The table below gives the mean nearest-neighbour distance and density of 11 crystals of space group P1 that contain oxygen, calculated with SevenNet-l3i5 in SevenNet 0.13.0.

```
crystal,mean nearest-neighbour distance (Å),density (g/cm³)
ScAl5WO12,1.8971,4.9
SiGe3N4O2,1.7444,4.1
LuYAl6O12,1.8394,4.6
SiGeSnO6,1.7134,3.8
ZrTiSi2N4O2,1.7322,3.1
Na3LiB4O8,1.5691,2.0
ScInSiGeO7,1.7682,4.4
Zr3HfO8,2.1031,6.6
Ge2SnS2O4,1.8865,3.8
Mg4Si2GeSnO12,1.7846,3.6
Na7LiB4O10,1.7086,2.4
```

Of all the crystals listed, Zr3HfO8 has the largest mean nearest-neighbour distance (2.1031 Å) and Na3LiB4O8 the smallest (1.5691 Å). On the whole, density and mean nearest-neighbour distance move in the same direction here. Crystals with a higher density mostly show a larger mean nearest-neighbour distance. A counterexample is ScInSiGeO7, which has a higher density than Ge2SnS2O4 (4.4 g/cm³ against 3.8 g/cm³) and still a mean nearest-neighbour distance that is smaller (1.7682 Å against 1.8865 Å).